The table below lists the ionisation energy, electron affinity and band gap of 9 films that contain oxygen, all calculated with HSE06 in Quantum ESPRESSO 7.5. Before these calculations, the structures had already been relaxed with r2SCAN.

```
crystal       crystal structure    film  ionisation energy (eV)  electron affinity (eV)  band gap (eV)
SiO2(0001)               P3_221   9.1 Å                    9.55                    4.06           5.49
TiO2(010)                  Pbca  13.8 Å                    8.90                    5.09           3.82
CaMoO4(001)              I4_1/a   8.5 Å                    8.53                    3.70           4.83
Al2O3(11-20)                R3m   9.0 Å                    7.75                    2.68           5.07
La2O3(0001)               P-3m1   6.2 Å                    6.48                    1.41           5.07
YScO3(010)               P2_1/m   3.7 Å                    6.19                    1.44           4.75
LiScO2(001)            P4_12_12   4.9 Å                    5.72                    1.42           4.30
ZrTiO4(001)                P2_1  10.2 Å                    4.84                    1.24           3.60
Sr2PdO3(010)               Immm   4.0 Å                    4.26                    2.15           2.11
```

Most crystals with a larger band gap also show a higher ionisation energy, but this holds as a tendency rather than a rule. Compare La2O3(0001) with TiO2(010). Although La2O3(0001) has a larger band gap (5.07 eV versus 3.82 eV), its ionisation energy is lower (6.48 eV versus 8.90 eV). SiO2(0001) has the largest band gap in the table, at 5.49 eV, and Sr2PdO3(010) has the smallest band gap, at 2.11 eV.